## Computed formation energy, density and volume per atom of selected crystals of space group I4/mmm that contain nickel

I calculated the formation energy, density and volume per atom for 7 crystals of space group I4/mmm that contain nickel with SevenNet-l3i5, using SevenNet, and list the results below. The mean atomic mass needs no calculation. I derived it from the formula of each crystal.

| crystal | mean atomic mass (u) | formation energy (eV/atom) | density (g/cm³) | volume per atom (Å³) |
|---|---|---|---|---|
| SrNi2Ge2 | 70 | -0.5266 | 6.416 | 18.1 |
| YNi2P2 | 54 | -1.0371 | 6.314 | 14.1 |
| Co4NiSi10 | 38 | -0.4794 | 4.935 | 12.9 |
| NbNi3 | 67 | -0.3019 | 8.990 | 12.4 |
| TaNi3 | 89 | -0.3755 | 12.000 | 12.4 |
| Ni2Cu3 | 62 | 0.0094 | 9.033 | 11.3 |
| VNi3 | 57 | -0.2602 | 8.453 | 11.1 |

At the top end of formation energy is Ni2Cu3 with 0.0094 eV/atom. At the bottom end is YNi2P2 with -1.0371 eV/atom. As a rule, a larger volume per atom goes with a lower formation energy here, with some exceptions. The tendency does not hold for SrNi2Ge2 and YNi2P2. Although SrNi2Ge2 has the larger volume per atom, 18.1 Å³ compared with 14.1 Å³, its formation energy of -0.5266 eV/atom is higher than the -1.0371 eV/atom of YNi2P2. Replacing one element by the next in its group lowers the formation energy at every step (VNi3 -0.2602 eV/atom, NbNi3 -0.3019 eV/atom, TaNi3 -0.3755 eV/atom).